## Table of crystals of space group P3m1 with elastic constant C44 and maximum zone-centre phonon frequency without LO shift

I computed elastic constant C44 and maximum zone-centre phonon frequency without LO shift for 14 crystals of space group P3m1 with PET-MAD-S 1.6, using UPET. The results are in the table.

```
crystal     C44 (GPa)  max. phonon at Γ, no LO shift (cm⁻¹)
Cu2AgSb         10.00                                208.93
Ga5In3Sb8       20.99                                217.89
GaCuTeSe        17.57                                277.49
MgZnSe2         17.64                                294.12
AlGaIn2Sb4      19.38                                312.54
AlGa4InSb6      21.96                                319.78
Al4Sb2AsP       28.71                                417.50
Si5Ge           47.63                                502.45
Nb2Mo2P3C      168.74                                513.76
Al2GaP2N        52.35                                599.14
Nb5MoB3C3      130.48                                652.38
Mo3Si5C8        82.41                                838.80
B2PN           167.47                               1001.25
AlIn2B5N8       79.95                               1220.59
```

Nb2Mo2P3C has the highest elastic constant C44 in the table, 168.74 GPa. Cu2AgSb has the lowest, 10.00 GPa. The maximum zone-centre phonon frequency without LO shift and the elastic constant C44 tend to rise together in this table. AlIn2B5N8 and Nb2Mo2P3C go against this. AlIn2B5N8 has the higher maximum zone-centre phonon frequency without LO shift (1220.59 cm⁻¹ against 513.76 cm⁻¹), yet its elastic constant C44 is lower: 79.95 GPa against 168.74 GPa. Mean elastic constant C44: 127.21 GPa for the 3 crystals that contain molybdenum, 43.97 GPa for the rest.